Calculations with r2SCAN0 in VASP supply the band gaps of the 14 crystals of two elements shown below. It should be understood that the mean atomic mass follows from the formula and is not a calculated result.

| crystal | structure | mean atomic mass (u) | band gap (eV) |
|---|---|---|---|
| AgI | zinc blende | 117.4 | 3.44 |
| HgTe | zinc blende | 164.1 | 0.74 |
| NaCl | rock salt | 29.2 | 7.75 |
| ZnSe | zinc blende | 72.2 | 3.42 |
| CsBr | CsCl type | 106.4 | 6.74 |
| AgCl | CsCl type | 71.7 | 3.12 |
| KCl | CsCl type | 37.3 | 7.54 |
| CaSe | rock salt | 59.5 | 4.00 |
| KI | rock salt | 83.0 | 6.00 |
| KF | rock salt | 29.0 | 9.41 |
| RbBr | CsCl type | 82.7 | 6.40 |
| ZrSe2 | CdI2 type | 83.1 | 1.86 |
| PbTe | CsCl type | 167.4 | 0.00 |
| CdI2 | CdI2 type | 122.1 | 4.33 |

Of the crystals in the table, KF has the largest band gap, at 9.41 eV, and PbTe the smallest, at 0.00 eV. Crystals with a higher mean atomic mass tend, on the whole, to have a smaller band gap. The tendency does not hold for CsBr and AgCl. With a mean atomic mass of 106.4 u, CsBr lies above AgCl at 71.7 u, yet the band gap of CsBr is larger, with 6.74 eV against 3.12 eV. With respect to mean atomic mass, KI and ZrSe2 are almost alike, at 83.0 u and 83.1 u. With respect to band gap, they are not: 6.00 eV against 1.86 eV.